In the following table you will find 7 point defects in crystals that contain nitrogen together with their gap between filled and empty levels and maximum atomic spin moment. All of these numbers were calculated with SCAN in GPAW 26.7.0. For the structures themselves I relied on a prior relaxation with PBEsol.

```
crystal     crystal structure                                      defect  gap between filled and empty levels (eV)  max. spin moment of an atom (μB)
GaN                  wurtzite                  Mn-doped, cell of 36 atoms                                     0.000                             3.588
Li3N                 P6_3/mmc            H interstitial, cell of 25 atoms                                     0.000                             0.086
Y2Nb2SeSN4              P-6m2                                       25% C                                     0.031                             0.198
GaAlN2                   P3m1  Ga vacancy (site 2 of 2), cell of 31 atoms                                     0.220                             0.283
Si5GeN8                   I-4  Si vacancy (site 2 of 2), cell of 27 atoms                                     0.391                             0.261
Si2GeN4                    Pm                                     12.5% C                                     0.732                             0.246
Si3Ge3N8                  P-6                                     12.5% C                                     0.769                             0.254
```

I find the largest maximum atomic spin moment for Mn-doped GaN, 3.588 μB, and the smallest for the H interstitial in Li3N, 0.086 μB. The maximum atomic spin moment and the gap between filled and empty levels do not appear to be related in any clear way here.